Elastic constant C44, elastic constant C33 and mean nearest-neighbour distance in crystals of three elements

Calculations with PBEsol in the unnamed code give the elastic constant C44, elastic constant C33 and mean nearest-neighbour distance shown here. The set holds 14 crystals of three elements.

| crystal | structure | C44 (GPa) | C33 (GPa) | mean nearest-neighbour distance (Å) |
|---|---|---|---|---|
| ZrTiSi | R3m | 82 | 168 | 2.506 |
| MgCu3O4 | P4/mmm | 66 | 251 | 2.081 |
| VWN | P4/nmm | 116 | 529 | 2.091 |
| NbWC | P4/nmm | 134 | 548 | 2.094 |
| YAgSn | P-62m | 59 | 133 | 2.911 |
| TaNbTe8 | P422 | 11 | 86 | 2.865 |
| Ti2NiMo | P4/mmm | 40 | 286 | 2.642 |
| TiTa2Mo3 | P4/mmm | 41 | 323 | 2.745 |
| Hg5Te4Se | R3m | 12 | 71 | 2.769 |
| NbNi4P2 | P4_2/mnm | 116 | 347 | 2.254 |
| ZrCoGe2 | P4/nmm | 105 | 190 | 2.535 |
| Al4Ni3Ag | P4/mmm | 105 | 200 | 2.497 |
| WSiAs | P4/nmm | 99 | 313 | 2.555 |
| Sc2ZnGa | P4/mmm | 82 | 114 | 2.859 |

Look at mean nearest-neighbour distance and elastic constant C44 side by side. A larger mean nearest-neighbour distance usually comes with a lower elastic constant C44. Take ZrCoGe2 and MgCu3O4. ZrCoGe2 has the larger mean nearest-neighbour distance, 2.535 Å against 2.081 Å. But its elastic constant C44 is higher, 105 GPa against 66 GPa. Compare TaNbTe8 with Sc2ZnGa. Their mean nearest-neighbour distance values, 2.865 Å and 2.859 Å, nearly match. Their elastic constant C44 values, 11 GPa and 82 GPa, clearly do not.